**Surface energy, maximum atomic spin moment and density of states near the Fermi level: results for films with (111) faces**

For 6 films with (111) faces, we calculated surface energy, maximum atomic spin moment and density of states near the Fermi level with PBE in FLEUR. The results are in the table.

| crystal | crystal structure | film | surface energy (J/m²) | max. spin moment of an atom (μB) | DOS within 0.2 eV of the Fermi level (states/eV per atom) |
|---|---|---|---|---|---|
| Ni(111) | fcc | 8.1 Å | 1.9 | 0.7 | 1.8 |
| Co(111) | fcc | 12.2 Å | 2.1 | 1.8 | 1.0 |
| GaFe3(111) | Cu3Au type | 4.2 Å | 1.8 | 2.6 | 1.2 |
| Fe(111) | bcc | 4.1 Å | 2.7 | 2.9 | 1.0 |
| Fe3Pt(111) | Cu3Au type | 6.5 Å | 1.9 | 2.9 | 1.3 |
| MnNi3(111) | Cu3Au type | 4.1 Å | 2.0 | 3.6 | 1.1 |

Crystals with a higher surface energy mostly have a lower density of states near the Fermi level. Ni(111) is an exception. Its surface energy is higher than that of GaFe3(111) (1.9 J/m² against 1.8 J/m²), but its density of states near the Fermi level is higher (1.8 states/eV per atom against 1.2 states/eV per atom). The surface energy is highest for Fe(111), with 2.7 J/m², and lowest for GaFe3(111), with 1.8 J/m².